For 8 crystals that contain tungsten, the band gap and mean nearest-neighbour distance were calculated with rev-vdW-DF2, using VASP 6.6.1, and the results are collected in the following table.

```
crystal,band gap (eV),mean nearest-neighbour distance (Å)
W3Se4O5 (Amm2),0.00,2.03
W4Se5O3 (Cm),0.66,2.25
WMoTe4 (C2/m),0.77,2.73
CrWO6 (P2_1/m),0.99,1.73
WMo3O8 (P-6m2),0.49,2.04
Hf2WSiO8 (P3m1),0.00,1.78
W4TeSe4S3 (Pm),0.89,2.48
NbW2MoS8 (P3m1),0.00,2.43
```

No clear connection between the band gap and the mean nearest-neighbour distance can be seen among these crystals.